The following values are calculated, not measured: substitution energy, change in volume per atom and distance to the site's neighbours for 8 carbon-doped crystals, obtained with SevenNet-0+D3(BJ) in SevenNet.

| crystal | crystal structure | defect | substitution energy (eV) | change in volume (%) | mean distance to neighbours (Å) |
|---|---|---|---|---|---|
| Si3Ge3N8 | Pm | C-doped, cell of 28 atoms | 3.31 | 1.36 | 1.7619 |
| Al2Ga3InN6 | Cm | C-doped, cell of 24 atoms | 3.24 | 1.11 | 2.0300 |
| Sc2AlN3 | P-3m1 | C-doped, cell of 24 atoms | 3.28 | 1.04 | 2.1907 |
| Si3N4 | P6_3/m | C-doped, cell of 28 atoms | 3.82 | 1.02 | 1.7432 |
| Si5GeN8 | Pm | C-doped, cell of 42 atoms | 3.70 | 0.76 | 1.7474 |
| Al5GaN6 | P31m | C-doped, cell of 36 atoms | 3.84 | 0.76 | 1.9322 |
| YSc5In2N8 | R3m | C-doped, cell of 48 atoms | 2.23 | 0.65 | 2.2782 |
| AlN | P6_3/mmc | C-doped, cell of 48 atoms | 3.57 | 0.29 | 1.9666 |

The distance to the site's neighbours and the substitution energy broadly move in opposite directions. Crystals with a larger distance to the site's neighbours mostly have a lower substitution energy. One departure from the trend: C-doped Al5GaN6 has a larger distance to the site's neighbours than C-doped Si5GeN8 (1.9322 Å versus 1.7474 Å), while its substitution energy is higher (3.84 eV versus 3.70 eV). All defects considered are neutral. Their energies are given for atoms exchanged with the pure elements.